For 14 crystals that contain vanadium, the density and volume per atom were calculated with PBE, using SIESTA 5.4.2. The table collects the results. No calculation enters the mean atomic mass, which is fixed by the formula of each crystal.

```
crystal   structure  mean atomic mass (u)  density (g/cm³)  volume per atom (Å³)
TaVS5          I4mm                  56.0             2.96                  31.4
ZrVTeS7          P1                  49.4             4.04                  20.3
VInO4      I4_1/amd                  38.3             4.95                  12.8
VS             Pnma                  41.5             5.02                  13.7
V3FeSi4          R3                  40.1             5.20                  12.8
ZrVSi2       Pmc2_1                  49.6             5.23                  15.7
TaVO5            Pm                  44.6             5.83                  12.7
V2H            C2/m                  34.3             5.89                   9.7
V2MnCoP2        R3m                  46.3             5.93                  13.0
V2N       CdI2 type                  38.6             6.01                  10.7
V12AlSn3       Pmmm                  62.2             6.84                  15.1
Ba2VBiO6       I4/m                  63.1             6.86                  15.3
NbVN2         P-6m2                  43.0             7.21                   9.9
VIr          P4/mmm                 121.6            14.51                  13.9
```

There is a tendency for the mean atomic mass to be higher in crystals whose volume per atom is larger. The tendency does not hold for ZrVTeS7 and VIr. The volume per atom of ZrVTeS7 is larger (20.3 Å³ against 13.9 Å³), but its mean atomic mass is lower (49.4 u against 121.6 u). The trend also fails for VInO4 relative to NbVN2. Although its volume per atom is larger (12.8 Å³ versus 9.9 Å³), VInO4 has a mean atomic mass of 38.3 u, which is lower than the 43.0 u of NbVN2. Nearly the same volume per atom does not mean the same mean atomic mass, as VS (13.7 Å³, 41.5 u) and VIr (13.9 Å³, 121.6 u) show. Averaged over the 3 crystals that contain sulfur, the volume per atom is 21.8 Å³. For the remaining crystals it is 12.9 Å³. The volume per atom ranges from 9.7 Å³ for V2H to 31.4 Å³ for TaVS5.